## Computed maximum gap near the Fermi level, defect formation energy and maximum atomic spin moment of lithium vacancies

Calculations with Quantum ESPRESSO at the PBEsol level supply the maximum gap near the Fermi level, defect formation energy and maximum atomic spin moment of the 11 lithium vacancies assembled in the table.

| crystal | crystal structure | defect | max. gap near the Fermi level (eV) | defect formation energy (eV) | max. spin moment of an atom (μB) |
|---|---|---|---|---|---|
| LiF | I4/mmm | Li vacancy, −1.6% biaxial strain in the (001) plane, cell of 31 atoms | 9.2 | 0.87 | 0.09 |
| Li2ZrF6 | P-31m | Li vacancy, cell of 26 atoms | 6.8 | 7.44 | 0.09 |
| Li3Al2GaO6 | C2/m | Li vacancy (site 1 of 2), cell of 35 atoms | 5.1 | 4.95 | 0.10 |
| Li4GeO4 | Cmcm | Li vacancy (site 1 of 2), cell of 35 atoms | 4.3 | 4.32 | 0.13 |
| Li7NbO6 | R3 | Li vacancy (site 2 of 3), cell of 27 atoms | 3.8 | 3.83 | 0.28 |
| Li6SbAsO8 | P2 | Li vacancy (site 3 of 6), cell of 31 atoms | 3.1 | 5.06 | 0.16 |
| Li12WMoN8 | P-4m2 | Li vacancy (site 1 of 4), cell of 43 atoms | 2.8 | 3.30 | 0.11 |
| Li3CrO4 | Pmn2_1 | Li vacancy (site 2 of 2), cell of 31 atoms | 2.7 | 2.53 | 0.58 |
| Li3PSe2S2 | C2 | Li vacancy (site 1 of 2), cell of 31 atoms | 1.6 | 2.99 | 0.17 |
| Li3N | P6/mmm | Li vacancy (6-fold site), cell of 31 atoms | 1.0 | 0.77 | 0.29 |
| LiMnO2 | Fddd | Li vacancy, cell of 31 atoms | 0.5 | 2.41 | 3.01 |

In most of these crystals a larger maximum atomic spin moment is matched by a smaller maximum gap near the Fermi level, although this holds as a tendency rather than a rule. One departure from the trend concerns the Li vacancy in Li7NbO6 and the Li vacancy in Li12WMoN8. Although the maximum atomic spin moment of the Li vacancy in Li7NbO6 is larger, at 0.28 μB compared with 0.11 μB, its maximum gap near the Fermi level is larger, 3.8 eV against 2.8 eV. The defect energies are for neutral defects, with atoms exchanged with the pure elements.